# Crystals that contain tellurium compared by effective hole mass and effective electron mass

For 10 crystals that contain tellurium, the effective hole mass and effective electron mass listed here come from calculations with r2SCAN, carried out in GPAW. The crystal structures used here had previously been brought to equilibrium with r2SCAN+D3(BJ). The mean atomic mass listed in the table is not a result of the calculations. It follows directly from the chemical formula.

```
crystal         structure  hole mass (mₑ)  electron mass (mₑ)  mean atomic mass (u)
Al5Ga3Te3Se3S2         Pm            0.35                 0.5                 64.24
GaTe                 C2/m            0.37                 0.2                 98.66
Al2TeSe              P3m1            0.43                 0.7                 65.13
In2TeSe              P3m1            0.18                 0.1                109.05
AlTe                 C2/m            0.54                 0.4                 77.29
Al7GaTe3Se3S2          Pm            0.34                 0.6                 58.90
Al8Te3Se3S2            Pm            0.34                 0.6                 56.23
Ga8Te3Se3S2            Pm            0.34                 0.2                 77.60
Al2Ga6TeSe7          P3m1            0.28                 0.5                 72.04
Sn4TeSe4S3           P3m1            0.65                 0.4                 84.54
```

The effective electron mass spans a range from 0.1 mₑ for In2TeSe up to 0.7 mₑ for Al2TeSe. There is a general trend linking the two properties. Crystals whose effective electron mass is larger mostly have a mean atomic mass that is lower. Al2TeSe and Al7GaTe3Se3S2 go against the tendency: Al2TeSe has the larger effective electron mass of the two (0.7 mₑ against 0.6 mₑ), while its mean atomic mass is higher (65.13 u against 58.90 u).